Listed: 10 crystals that contain phosphorus, with their shear modulus, mean nearest-neighbour distance and bulk modulus from PBEsol+D3 calculations in SIESTA.

| crystal | shear modulus (GPa) | mean nearest-neighbour distance (Å) | bulk modulus (GPa) |
|---|---|---|---|
| GaP (zinc blende) | 49.84 | 2.36 | 82 |
| MgCdGe2P4 (I-4) | 32.83 | 2.38 | 75 |
| Al3AsP2 (Imm2) | 43.07 | 2.38 | 82 |
| MgBe2P2 (P-3m1) | 63.06 | 2.27 | 102 |
| LiZnP (half-Heusler) | 54.06 | 2.44 | 71 |
| In3AsP2 (C222_1) | 29.08 | 2.56 | 64 |
| AlInSbP (P3m1) | 28.70 | 2.49 | 61 |
| P2Te2Se (R-3m) | 33.75 | 2.71 | 52 |
| Ga2SbP (P-4m2) | 39.06 | 2.46 | 68 |
| Sr2Au2AsP (P-6m2) | 39.46 | 2.77 | 64 |

- Mean nearest-neighbour distance and bulk modulus mostly run opposite: a larger mean nearest-neighbour distance usually means a lower bulk modulus.
- Counterexample: Sr2Au2AsP and AlInSbP. Mean nearest-neighbour distance: 2.77 Å and 2.49 Å. Bulk modulus: 64 GPa and 61 GPa. So Sr2Au2AsP has the larger mean nearest-neighbour distance and yet the higher bulk modulus.
- Mean nearest-neighbour distance: maximum 2.77 Å (Sr2Au2AsP), minimum 2.27 Å (MgBe2P2).

These calculations do not show whether all of these crystals can be made. Some of them exist only on paper.